Listed below are the defect formation energy, maximum shift of a host atom and maximum gap near the Fermi level of 8 point defects in crystals that contain selenium. All values are calculated, with HSE06 as the method and the unnamed code as the program.

```
crystal      crystal structure                                             defect  defect formation energy (eV)  max. shift of a host atom (Å)  max. gap near the Fermi level (eV)
Zn3Cd4SeS6                 R3m                  Cd interstitial, cell of 43 atoms                          2.60                          2.201                               1.658
BaSc2Se4O12                P-1                   O interstitial, cell of 39 atoms                          0.05                          0.433                               5.500
Ga2SeS2                 I4_1md                        S vacancy, cell of 39 atoms                          2.53                          1.052                               2.797
Pb7TeSeS5                  R3m          S vacancy (site 2 of 5), cell of 41 atoms                          2.22                          0.107                               0.432
Mg2SnPbSe4                Pmm2  Sn-on-Mg antisite (site 1 of 2), cell of 32 atoms                          2.00                          0.172                               0.717
InAgSe2O8                 C2/m          O vacancy (site 3 of 3), cell of 35 atoms                          1.25                          0.550                               3.020
Ga2Se3                  I4_1md                Se-on-Ga antisite, cell of 40 atoms                          4.81                          0.438                               1.289
Zn3Hg2Se5                  R3m  Zn-on-Hg antisite (site 2 of 2), cell of 30 atoms                         -1.24                          0.202                               0.883
```

Crystals with a larger maximum shift of a host atom tend to have a larger maximum gap near the Fermi level as well, although the relation is not strict. One departure from the trend concerns the Cd interstitial in Zn3Cd4SeS6 and the O interstitial in BaSc2Se4O12. With a maximum shift of a host atom of 2.201 Å, the Cd interstitial in Zn3Cd4SeS6 lies above the O interstitial in BaSc2Se4O12 at 0.433 Å, but its maximum gap near the Fermi level, 1.658 eV, is smaller than that of the O interstitial in BaSc2Se4O12, 5.500 eV. The 3 crystals that contain sulfur have a mean maximum shift of a host atom of 1.120 Å, compared with 0.359 Å for the others. All defects considered are neutral. Their energies are given for atoms exchanged with the pure elements.